Using VASP with AM05, we calculated the net spin moments per atom of 7 crystals that contain manganese, and the results are collected in the table. Relaxation of the structures had been done with LDA ahead of these runs. Mean atomic mass is not a calculated result but follows from the chemical formula.

| crystal | mean atomic mass (u) | net moment per atom (μB) |
|---|---|---|
| La2MnFeO6 (Fm-3m) | 48.5 | 0.566 |
| La2MnCoO6 (Fm-3m) | 48.8 | 0.407 |
| La2MnRuO6 (Fm-3m) | 53.0 | 0.395 |
| La2TiMnO6 (Fm-3m) | 47.7 | 0.100 |
| Mn4Hg3Pd (Im-3m) | 116.0 | 0.000 |
| Mn4Zn3Pd (Im-3m) | 65.3 | 0.000 |
| Mn4Ni3Pd (Im-3m) | 62.8 | 0.000 |

As a rule, though not always, the entries with a higher mean atomic mass show a smaller net spin moment per atom. For La2MnCoO6 (mean atomic mass 48.8 u, net spin moment per atom 0.407 μB) and La2TiMnO6 (mean atomic mass 47.7 u, net spin moment per atom 0.100 μB), the tendency fails: the higher mean atomic mass belongs to La2MnCoO6, yet its net spin moment per atom is larger. Similar mean atomic mass need not mean similar net spin moment per atom: La2MnFeO6 (48.5 u, 0.566 μB) and La2TiMnO6 (47.7 u, 0.100 μB) show this. Of the entries, 4 contain lanthanum. Their mean net spin moment per atom is 0.367 μB, against 0.000 μB for the remainder.